### Crystals that contain silicon: densities of states near the Fermi level

The table below lists the densities of states near the Fermi level of 10 crystals that contain silicon, calculated with LDA in Quantum ESPRESSO 7.5. Before these calculations, the structures had been relaxed with rev-vdW-DF2. Unlike the other columns, the mean atomic mass is simply worked out from the formula.

```
crystal,DOS within 0.2 eV of the Fermi level (states/eV per atom),mean atomic mass (u)
SiC (NiAs type),0.13,20.0
Si3GeSn2C4 (R3m),0.18,44.2
Si5GeC4 (R3m),0.20,26.1
Si3PbC (C2/m),0.22,60.7
Si4Ge2SnC3 (R3m),0.23,41.2
Si2GeC2 (R3m),0.23,30.6
Si4GeC3 (R3m),0.25,27.6
Hf2Si3C5 (R3m),0.27,50.1
SiSnPbC (P3m1),0.30,91.5
Ta2Si3Sn2C3 (R3m),0.55,72.0
```

The highest density of states near the Fermi level belongs to Ta2Si3Sn2C3, at 0.55 states/eV per atom. The lowest belongs to SiC, at 0.13 states/eV per atom. In most cases, the crystal with the higher mean atomic mass also has the higher density of states near the Fermi level. Against the tendency, the density of states near the Fermi level of Si3GeSn2C4 is lower than that of Si4GeC3 (0.18 states/eV per atom against 0.25 states/eV per atom), even though Si3GeSn2C4 has the higher mean atomic mass (44.2 u against 27.6 u). The 4 crystals that contain tin have a mean density of states near the Fermi level of 0.32 states/eV per atom, the others one of 0.22 states/eV per atom. Calculations of this kind do not show whether all of these crystals can be made, and some of them exist only on paper.